Electron affinity and ionisation energy of sheets that contain titanium

The data set contains 16 sheets that contain titanium. For each, the electron affinity and ionisation energy were calculated with r2SCAN, using GPAW.

\begin{tabular}{lrr}
\hline
crystal & electron affinity (eV) & ionisation energy (eV) \\
\hline
TiSnS4 & 6.34 & 6.750 \\
TiSn3S8 & 5.98 & 6.819 \\
HfTiSe2S2 & 5.46 & 5.890 \\
ZrTiSe2S2 & 5.48 & 5.892 \\
Zr2HfTiS8 & 5.50 & 6.643 \\
TiPt2TeSe4S & 4.77 & 4.984 \\
TiCl3 & 5.21 & 5.758 \\
Hf4TiSe10 & 5.32 & 5.702 \\
Ti2SeS3 & 5.67 & 5.731 \\
TiBr2 & 4.25 & 4.610 \\
Hf3TiS8 & 5.48 & 6.597 \\
ZrHf2TiS8 & 5.48 & 6.619 \\
Ti2Se3S & 5.70 & 6.597 \\
TiSe2 & 5.45 & 5.599 \\
Zr3TiS8 & 5.53 & 6.663 \\
Hf2TiSe6 & 5.34 & 5.735 \\
\hline
\end{tabular}

- Within the table, the electron affinity is largest for TiSnS4, at 6.34 eV, and smallest for TiBr2, at 4.25 eV.
- As a tendency, the ionisation energy is higher for crystals whose electron affinity is larger.
- The tendency does not hold for Ti2SeS3 and ZrTiSe2S2. Although the electron affinity of Ti2SeS3 is larger (5.67 eV compared with 5.48 eV), its ionisation energy, 5.731 eV, is lower than that of ZrTiSe2S2, 5.892 eV.
- Separating the 11 crystals that contain sulfur from the others gives mean values of the electron affinity of 5.58 eV and 5.11 eV, respectively.